## Calculated formation energy, mean nearest-neighbour distance, Poisson's ratio and lattice parameter c of crystals of the WC type

The table below lists the formation energy, mean nearest-neighbour distance, Poisson's ratio and lattice parameter c of 11 crystals of the WC type, as calculated with PET-MAD-S 1.6 in UPET 0.3.1.

| crystal | formation energy (eV/atom) | mean nearest-neighbour distance (Å) | Poisson's ratio | c (Å) |
|---|---|---|---|---|
| HfS | -1.710 | 2.603 | 0.211 | 3.435 |
| GaP | 0.139 | 2.594 | 0.342 | 3.077 |
| WP | -0.403 | 2.459 | 0.280 | 3.186 |
| NbN | -1.367 | 2.237 | 0.198 | 2.885 |
| TaN | -1.343 | 2.222 | 0.168 | 2.870 |
| NbP | -1.115 | 2.545 | 0.227 | 3.353 |
| AlAg | -0.024 | 2.801 | 0.356 | 4.471 |
| MoN | -0.438 | 2.182 | 0.310 | 2.854 |
| LuMg | 0.059 | 3.321 | 0.345 | 5.467 |
| SrLa | 0.128 | 3.884 | 0.252 | 6.517 |
| VN | -1.393 | 2.058 | 0.163 | 2.640 |

Crystals with a higher formation energy are generally found to have a higher Poisson's ratio as well, although the trend is not followed in every case. An exception to this is found in GaP and AlAg. The formation energy of GaP is higher (0.139 eV/atom against -0.024 eV/atom), yet its Poisson's ratio is lower, at 0.342 compared with 0.356. Likewise, the tendency is not followed by TaN and HfS. For TaN, a formation energy of -1.343 eV/atom is found, against -1.710 eV/atom for HfS, while the Poisson's ratio of TaN (0.168) is lower than that of HfS (0.211). The Poisson's ratio ranges from 0.163 for VN to 0.356 for AlAg. For the 4 crystals that contain nitrogen, the Poisson's ratio averages 0.210. The remaining crystals average 0.288. If one element is taken down its group as in VN 0.163, NbN 0.198, TaN 0.168, the Poisson's ratio is found to go up and down rather than in a single direction.